Calculations with r2SCAN+D4, run in VASP 6.6.1, provide the band gaps of the 11 crystals that contain aluminium below. The calculations use crystal structures relaxed beforehand with another method, PBEsol. The formula of each crystal fixes its mean atomic mass, so this column is not a calculated result.

| crystal | mean atomic mass (u) | band gap (eV) |
|---|---|---|
| AlGaO3 (R3) | 28.94 | 4.8 |
| Al4Ag (P-6m2) | 43.16 | 0.0 |
| AlGaO3 (R3c) | 28.94 | 4.7 |
| AlGa2InO6 (R3) | 37.72 | 3.4 |
| AlInO3 (R3c) | 37.96 | 3.1 |
| BaAlBO3F2 (P-62c) | 32.64 | 7.2 |
| Al5CuAg4 (P-6m2) | 62.99 | 0.0 |
| AlBiO3 (R-3c) | 56.79 | 3.0 |
| ZnAl2 (CdI2 type) | 39.78 | 0.0 |
| Al2O3 (R-3c) | 20.39 | 7.0 |
| LaAlO3 (cubic perovskite) | 42.78 | 4.0 |

A mean band gap of 4.7 eV holds for the 8 crystals that contain oxygen, against 0.0 eV for the rest. The table shows a tendency for the mean atomic mass to be lower when the band gap is larger. One exception involves AlBiO3 and ZnAl2. The band gap of AlBiO3 (3.0 eV) exceeds that of ZnAl2 (0.0 eV), while its mean atomic mass (56.79 u) is higher than that of ZnAl2 (39.78 u).